Computed change in volume per atom and distance to the site's neighbours for point defects in crystals that contain gallium

The table lists change in volume per atom and distance to the site's neighbours for 6 point defects in crystals that contain gallium. We compute all values with optB88-vdW in SIESTA 5.4.2.

| crystal | crystal structure | defect | change in volume (%) | mean distance to neighbours (Å) |
|---|---|---|---|---|
| GaIn2Te3 | P-3m1 | 12.5% Sn | 1.0 | 3.169 |
| AlGa4In2Sb7 | R3m | 14.3% Se | -0.5 | 2.714 |
| GaIn3Sb4 | Cm | 25% S | -3.7 | 2.670 |
| LaGa2Pt3 | P6/mmm | 25% Al | -0.3 | 2.584 |
| AlGa3P2N2 | P3m1 | 25% S | 9.1 | 2.441 |
| GaInF6 | R-3 | Si-doped, cell of 32 atoms | -1.6 | 1.753 |

We find no clear link between the distance to the site's neighbours and the change in volume per atom for these crystals. AlGa3P2N2 with 25% S has the largest change in volume per atom in the table, at 9.1 %, and GaIn3Sb4 with 25% S the smallest, at -3.7 %.